We calculated Fermi velocity and density of states near the Fermi level for 10 crystals that contain copper with PBE+D3(BJ), using VASP 6.6.1, and put the results in the table below. The mean atomic mass follows directly from the chemical formula, so no calculation was needed for it.

\begin{tabular}{lrrrr}
\hline
crystal & structure & mean Fermi velocity (×10⁵ m/s) & DOS within 0.2 eV of the Fermi level (states/eV per atom) & mean atomic mass (u) \\
\hline
CuHgBr2 & P-4m2 & 2.418 & 0.62 & 105.99 \\
CuO & P4\_2/mmc & 2.920 & 0.56 & 39.77 \\
MgCuPI & R3m & 3.202 & 0.65 & 61.43 \\
GaCuAsCl & R3m & 3.856 & 0.26 & 60.91 \\
AlCuSeO & R3m & 4.855 & 0.24 & 46.37 \\
CuSe & Pmmn & 5.213 & 0.48 & 71.26 \\
MgCuPBr & R3m & 5.700 & 0.29 & 49.68 \\
MgCuPCl & R3m & 6.210 & 0.27 & 38.57 \\
ZnCuAsBr & R3m & 6.749 & 0.25 & 70.94 \\
ZnCu & CsCl type & 13.567 & 0.24 & 64.46 \\
\hline
\end{tabular}

Fermi velocity and density of states near the Fermi level mostly pull in opposite directions in this table. One exception is MgCuPCl against AlCuSeO: MgCuPCl has the higher Fermi velocity (6.210 ×10⁵ m/s versus 4.855 ×10⁵ m/s), but its density of states near the Fermi level is higher, 0.27 states/eV per atom versus 0.24 states/eV per atom. The range of Fermi velocity runs from 2.418 ×10⁵ m/s for CuHgBr2 up to 13.567 ×10⁵ m/s for ZnCu. One caveat: whether all of these crystals can be made is not something this kind of calculation shows, and some exist only on paper.